### Crystals that contain silver: degree of spin polarisation near the Fermi level, density of states near the Fermi level and net spin moment per atom

The degree of spin polarisation near the Fermi level, density of states near the Fermi level and net spin moment per atom given here for 7 crystals that contain silver are computed values. They come from r2SCAN+rVV10 calculations carried out with VASP. The geometries used here come from an earlier relaxation with PBE. Unlike the other columns, the mean atomic mass is not computed. It is fixed by the composition.

| crystal | mean atomic mass (u) | degree of spin polarisation (%) | DOS within 0.2 eV of the Fermi level (states/eV per atom) | net moment per atom (μB) |
|---|---|---|---|---|
| CoAg2Sb (Heusler) | 99.11 | 12 | 0.25 | 0.506 |
| CdNiAg3Se4 (P-43m) | 90.07 | 20 | 0.57 | 0.143 |
| CoAg2Pb (Heusler) | 120.47 | 17 | 0.29 | 0.493 |
| AlCoAg2 (Heusler) | 75.41 | 78 | 1.31 | 0.406 |
| CoCu2Ag (P4/mmm) | 73.47 | 44 | 0.42 | 0.460 |
| FeAg3 (Cu3Au type) | 94.86 | 75 | 1.17 | 0.782 |
| Co4Cu3Ag (I4/mmm) | 66.78 | 45 | 0.47 | 0.929 |

Of all crystals listed, AlCoAg2 has the highest degree of spin polarisation near the Fermi level (78 %). CoAg2Sb has the lowest degree of spin polarisation near the Fermi level (12 %). Sorting by degree of spin polarisation near the Fermi level roughly sorts the crystals by density of states near the Fermi level as well. Where the degree of spin polarisation near the Fermi level is higher, the density of states near the Fermi level is usually higher. Compare CoCu2Ag with CdNiAg3Se4. The degree of spin polarisation near the Fermi level is 44 % for CoCu2Ag and 20 % for CdNiAg3Se4. The density of states near the Fermi level, however, is 0.42 states/eV per atom for CoCu2Ag and 0.57 states/eV per atom for CdNiAg3Se4, so that of CoCu2Ag is lower.